# Density of states near the Fermi level and degree of spin polarisation near the Fermi level calculated for crystals of space group P3m1 that contain sulfur

Using VASP 6.6.1, the density of states near the Fermi level and degree of spin polarisation near the Fermi level of the 8 crystals of space group P3m1 that contain sulfur collected in this table were computed with r2SCAN+rVV10. The geometries used here come from an earlier relaxation with PBE+D3(BJ).

| crystal | DOS within 0.2 eV of the Fermi level (states/eV per atom) | degree of spin polarisation (%) |
|---|---|---|
| VSnSe3S | 0.36 | 75.9 |
| ZrV2Se5S | 0.39 | 69.5 |
| V2TeSeS2 | 0.47 | 67.5 |
| FeSbS4 | 0.86 | 64.0 |
| VWSeS3 | 0.19 | 61.4 |
| VMoTe3S | 0.20 | 43.3 |
| TaReSe2S2 | 0.57 | 21.4 |
| TaVSe2S2 | 0.43 | 11.4 |

For these entries, knowing the density of states near the Fermi level does not allow the degree of spin polarisation near the Fermi level to be judged in any clear way. Of all entries, TaVSe2S2 has the lowest degree of spin polarisation near the Fermi level at 11.4 %, whereas VSnSe3S reaches 75.9 %, the highest degree of spin polarisation near the Fermi level listed.